For 7 films with (100) faces that contain tellurium, the surface energy and mean nearest-neighbour distance were calculated with PET-OMat-S+D3(BJ) using UPET, and the results are gathered in the following table.

\begin{tabular}{lrrrr}
\hline
crystal & crystal structure & film & surface energy (J/m²) & mean nearest-neighbour distance (Å) \\
\hline
Cd5Te2Se3(100) & Imm2 & 4.5 Å & 0.35 & 2.64 \\
Hg5Te3Se2(100) & C2 & 20.5 Å & 0.37 & 2.67 \\
HgCdTe2(100) & Pmn2\_1 & 6.9 Å & 0.29 & 2.80 \\
Hg3Te2Se(100) & I-4m2 & 4.5 Å & 0.24 & 2.70 \\
ZnHg4Te5(100) & Imm2 & 9.0 Å & 0.28 & 2.72 \\
ZnHg2TeS2(100) & Imm2 & 8.6 Å & 0.36 & 2.42 \\
MgCd4TeS4(100) & I-4m2 & 6.4 Å & 0.55 & 2.51 \\
\hline
\end{tabular}

Within this set, MgCd4TeS4(100) has the highest surface energy, at 0.55 J/m², whereas Hg3Te2Se(100) has the lowest surface energy, at 0.24 J/m². Looking across the table, the surface energy is mostly lower where the mean nearest-neighbour distance is larger, even if this does not hold for every pair of crystals. HgCdTe2(100) runs against this tendency: its mean nearest-neighbour distance of 2.80 Å is larger than that of Hg3Te2Se(100) (2.70 Å), yet its surface energy, 0.29 J/m², is higher than the 0.24 J/m² found for Hg3Te2Se(100).